**A table of minimum direct gaps for crystals of four elements**

Calculations with HSE06@PBE in GPAW supply the minimum direct gaps of 10 crystals of four elements, which the following table sets side by side. The atomic positions and cell shapes are relaxed beforehand with r2SCAN. One column, the mean atomic mass, stands apart: the formula determines it, not the calculations.

| crystal | mean atomic mass (u) | minimum direct gap (eV) |
|---|---|---|
| Zn2Pb3Se2S3 (Cm) | 100.65 | 1.94 |
| Al3GaB2N6 (P3m1) | 21.36 | 5.01 |
| AgCNO (R3m) | 37.47 | 3.37 |
| ZrSiPb2O6 (Amm2) | 62.97 | 3.28 |
| BeCd5SeS5 (Cm) | 67.53 | 2.08 |
| MgZnCd2Se4 (Cm) | 78.80 | 1.90 |
| LaLuAl2O6 (P-3m1) | 46.38 | 5.50 |
| NaSeCN (R3m) | 31.99 | 4.39 |
| Ge4Sn4Te7Se (Cm) | 108.60 | 0.61 |
| SrGaSnH (P3m1) | 69.27 | 1.12 |

Crystals with a higher mean atomic mass mostly have a smaller minimum direct gap. With a mean atomic mass of 100.65 u, Zn2Pb3Se2S3 outranks SrGaSnH at 69.27 u. Its minimum direct gap, however, comes out larger: 1.94 eV for Zn2Pb3Se2S3 against 1.12 eV for SrGaSnH. LaLuAl2O6 has the largest minimum direct gap in the table, 5.50 eV, while Ge4Sn4Te7Se has the smallest, 0.61 eV. The mean minimum direct gap reaches 4.26 eV in the 3 crystals that contain nitrogen and 2.35 eV in the remaining crystals.